Calculations with HSE06@PBE in GPAW gave the gap between filled and empty levels and maximum atomic spin moment shown below for 16 point defects in crystals that contain chlorine. Structures: relaxed in advance with PBE, not with the method used for these values.

```
crystal      crystal structure                                             defect  gap between filled and empty levels (eV)  max. spin moment of an atom (μB)
Cs2Tl2Cl3F3                R3m                         Si-doped, cell of 30 atoms                                      1.15                             0.264
KAuCl4                  P2_1/c                         Zn-doped, cell of 24 atoms                                      0.81                             0.096
LiCl                  wurtzite                         Se-doped, cell of 36 atoms                                      1.77                             0.347
Cs2SnCl6                 Fm-3m                       Cl vacancy, cell of 35 atoms                                      0.94                             0.205
CsTlICl                   P4mm                                           12.5% Se                                      0.85                             0.186
BaCl2                     Pnma        Cl vacancy (12-fold site), cell of 23 atoms                                      1.02                             0.022
CsK3Cl4                  Pm-3m         Cl vacancy (next to 6 K), cell of 31 atoms                                      0.51                             0.005
K5Br2Cl3                  C2/m                       Br vacancy, cell of 29 atoms                                      0.43                             0.006
CsRbCl2O6                  R3m         Cl vacancy (site 1 of 2), cell of 29 atoms                                      3.30                             0.263
Li2BrCl                 P4/mmm                   H interstitial, cell of 33 atoms                                      3.33                             0.218
Mg2ZnCl6                     –                  Se-doped, sheet, cell of 27 atoms                                      1.66                             0.333
Cs2Rb2BrCl3               Pmm2  8.33% Te, +0.8% biaxial strain in the (100) plane                                      1.08                             0.332
KAs4ClO6                P6/mmm                         Si-doped, cell of 36 atoms                                      2.80                             0.264
Li6ZnCl8                 Fm-3m                   F interstitial, cell of 31 atoms                                      1.92                             0.245
KLaCl4                    R-3m        Cl vacancy (10-fold site), cell of 23 atoms                                      1.42                             0.104
YClO                    P4/nmm                       Cl vacancy, cell of 23 atoms                                      0.83                             0.040
```

Most crystals with a larger gap between filled and empty levels also show a larger maximum atomic spin moment. One exception is the H interstitial in Li2BrCl against Se-doped Mg2ZnCl6: the H interstitial in Li2BrCl has the larger gap between filled and empty levels (3.33 eV against 1.66 eV), yet its maximum atomic spin moment is smaller (0.218 μB against 0.333 μB).

Averaged over the 5 crystals that contain potassium, the maximum atomic spin moment is 0.095 μB. Over the remaining crystals it is 0.223 μB. Of all entries, Se-doped LiCl has the largest maximum atomic spin moment (0.347 μB). The smallest belongs to the Cl vacancy in CsK3Cl4 (0.005 μB).